# On the mean nearest-neighbour distance and lattice parameter c of crystals of space group P-42m

For 8 crystals of space group P-42m, the mean nearest-neighbour distance and lattice parameter c were calculated in CP2K with rev-vdW-DF2, and the table collects the results.

| crystal | mean nearest-neighbour distance (Å) | c (Å) |
|---|---|---|
| YAl2InN4 | 2.0095 | 4.92 |
| MgCd5As4 | 2.7686 | 6.41 |
| Cu2WS4 | 2.2723 | 5.20 |
| TaCuAg2Te4 | 2.6601 | 6.05 |
| Al2GaInN4 | 1.9576 | 4.59 |
| Si6SnC | 2.1790 | 5.26 |
| Si6GeSn | 2.4215 | 5.65 |
| Si6SnPb | 2.4687 | 5.86 |

Crystals with a larger lattice parameter c mostly had a larger mean nearest-neighbour distance as well. This did not hold for Si6SnC and Cu2WS4. Si6SnC had a larger lattice parameter c (5.26 Å, against 5.20 Å for Cu2WS4), and yet its mean nearest-neighbour distance was smaller: 2.1790 Å against 2.2723 Å. MgCd5As4 had the largest mean nearest-neighbour distance, 2.7686 Å, and Al2GaInN4 the smallest, 1.9576 Å.